Crystals that contain zinc: maximum zone-centre phonon frequency without LO shift and Fermi velocity

The following table holds calculated values. It gives the maximum zone-centre phonon frequency without LO shift and Fermi velocity for 9 crystals that contain zinc. The calculations used r2SCAN in the unnamed plane-wave code.

| crystal | structure | max. phonon at Γ, no LO shift (cm⁻¹) | mean Fermi velocity (×10⁵ m/s) |
|---|---|---|---|
| ThZn2 | P6/mmm | 190.95 | 3.472 |
| ZnNi | CsCl type | 249.64 | 4.779 |
| HfZn3 | Fm-3m | 188.43 | 6.178 |
| VZn3 | Cu3Au type | 277.53 | 3.897 |
| ZnPb | Pmma | 169.08 | 10.869 |
| Zn2Si | antifluorite | 243.19 | 10.164 |
| Mg2ZnAg | Heusler | 242.97 | 13.265 |
| ZnIn2 | fluorite | 136.71 | 13.498 |
| ZnAg | P4/mmm | 157.03 | 15.143 |

The table shows a tendency. The maximum zone-centre phonon frequency without LO shift mostly falls as the Fermi velocity grows. ZnNi and ThZn2 go against this tendency. The Fermi velocity of ZnNi is higher, at 4.779 ×10⁵ m/s against 3.472 ×10⁵ m/s. Yet its maximum zone-centre phonon frequency without LO shift is higher, at 249.64 cm⁻¹ against 190.95 cm⁻¹. The tendency also fails for Mg2ZnAg and HfZn3. Here Mg2ZnAg has a higher Fermi velocity (13.265 ×10⁵ m/s versus 6.178 ×10⁵ m/s). Its maximum zone-centre phonon frequency without LO shift, however, is higher (242.97 cm⁻¹ versus 188.43 cm⁻¹). Mg2ZnAg has a Fermi velocity of 13.265 ×10⁵ m/s, close to the 13.498 ×10⁵ m/s of ZnIn2. Its maximum zone-centre phonon frequency without LO shift of 242.97 cm⁻¹ is clearly apart from the 136.71 cm⁻¹ of ZnIn2.